The following values of maximum gap near the Fermi level and distance to the site's neighbours were obtained by calculation for 9 point defects in crystals that contain platinum. All calculations used r2SCAN as implemented in VASP 6.6.1.

```
crystal    crystal structure                             defect  max. gap near the Fermi level (eV)  mean distance to neighbours (Å)
YPtSb           half-Heusler                             25% Ge                                 0.5                           2.8015
ScPtSb          half-Heusler         Hf-doped, cell of 48 atoms                                 0.8                           2.6930
ZrPtSe2S2                  –                    12.5% Cl, sheet                                 0.8                           2.8097
Cs2PtI6                Fm-3m                             25% Ba                                 1.2                           3.9177
PtSe2                      –  Hf-doped, sheet, cell of 36 atoms                                 1.3                           2.6782
Pt2SnS6                    –  Se-doped, sheet, cell of 27 atoms                                 1.6                           2.6209
K2PtCl4               P4/mmm         Pd-doped, cell of 28 atoms                                 1.7                           2.3185
Ca6PtO8                Fm-3m          S-doped, cell of 60 atoms                                 2.2                           2.5391
Na2PtH6                Fm-3m         Li-doped, cell of 36 atoms                                 3.9                           2.4851
```

The maximum gap near the Fermi level ranges from 0.5 eV for YPtSb with 25% Ge to 3.9 eV for Li-doped Na2PtH6. As a tendency, the crystals whose maximum gap near the Fermi level is larger show a smaller distance to the site's neighbours. One departure from this concerns Cs2PtI6 with 25% Ba and YPtSb with 25% Ge. Although the maximum gap near the Fermi level of Cs2PtI6 with 25% Ba is larger, at 1.2 eV against 0.5 eV, its distance to the site's neighbours is larger, at 3.9177 Å against 2.8015 Å.